**How crystals of space group Cm compare in volume per atom, formation energy and transverse speed of sound**

None of the numbers below were measured. The volume per atom, formation energy and transverse speed of sound of these 8 crystals of space group Cm were calculated with PET-OMat-S in UPET 0.3.1.

| crystal | volume per atom (Å³) | formation energy (eV/atom) | transverse speed of sound (km/s) |
|---|---|---|---|
| Cs4Sb3As3 | 46.8 | −0.4018 | 1.13 |
| Au4As5P | 22.6 | −0.0151 | 1.52 |
| Si2Ge2PbC | 20.6 | 0.4538 | 2.38 |
| Al2Ga3Sb2As2P | 25.5 | −0.2812 | 2.80 |
| ScAlInBP4 | 18.8 | −0.3142 | 3.36 |
| Si6GeSn2C3 | 17.6 | 0.3525 | 3.38 |
| Ta5VC2N4 | 11.4 | −0.8820 | 3.66 |
| Zr7HfC5N3 | 12.6 | −1.3145 | 4.64 |

No crystal in the table exceeds the transverse speed of sound of Zr7HfC5N3, at 4.64 km/s, and none falls below that of Cs4Sb3As3, at 1.13 km/s. The transverse speed of sound generally moves against the volume per atom. Crystals with a larger volume per atom mostly show a lower transverse speed of sound, even if not all of them do. Compare Al2Ga3Sb2As2P with Au4As5P. Al2Ga3Sb2As2P has a larger volume per atom, 25.5 Å³ against 22.6 Å³, and still its transverse speed of sound, at 2.80 km/s, is higher than that of Au4As5P, at 1.52 km/s. Among the 3 crystals that contain arsenic, the mean transverse speed of sound is 1.82 km/s. The remaining crystals average 3.48 km/s.